### Effective hole mass, minimum direct gap and volume per atom for a set of crystals that contain tantalum

Below are the effective hole mass, minimum direct gap and volume per atom for 10 crystals that contain tantalum, calculated with r2SCAN as implemented in the unnamed plane-wave code.

\begin{tabular}{lrrrr}
\hline
crystal & structure & hole mass (mₑ) & minimum direct gap (eV) & volume per atom (Å³) \\
\hline
LiTa2AgS6 & R3 & 0.9 & 1.25 & 19.841 \\
TaPb2BiO6 & Amm2 & 0.6 & 2.29 & 16.864 \\
LiTa2HO6 & R3 & 1.9 & 4.19 & 9.616 \\
Ta2MoO8 & Cmm2 & 2.4 & 1.92 & 13.819 \\
Li2TaSbO6 & R-3 & 2.2 & 4.15 & 10.461 \\
ScTaO4 & Cmmm & 2.1 & 3.13 & 11.871 \\
LaTaPb2O6 & I4/m & 0.7 & 2.29 & 15.396 \\
Lu2TaN3O & Immm & 0.3 & 0.55 & 13.150 \\
Ta3VO10 & Pm & 2.9 & 1.95 & 13.367 \\
ScTaO4 & P-4m2 & 1.3 & 3.42 & 10.513 \\
\hline
\end{tabular}

There is a general tendency for the minimum direct gap to be smaller where the volume per atom is larger, with some exceptions. This does not hold for TaPb2BiO6 and Lu2TaN3O: the volume per atom of TaPb2BiO6 is larger (16.864 Å³ compared with 13.150 Å³), but its minimum direct gap is larger, 2.29 eV against 0.55 eV. Looking at the minimum direct gap, the extremes are LiTa2HO6 at 4.19 eV and Lu2TaN3O at 0.55 eV.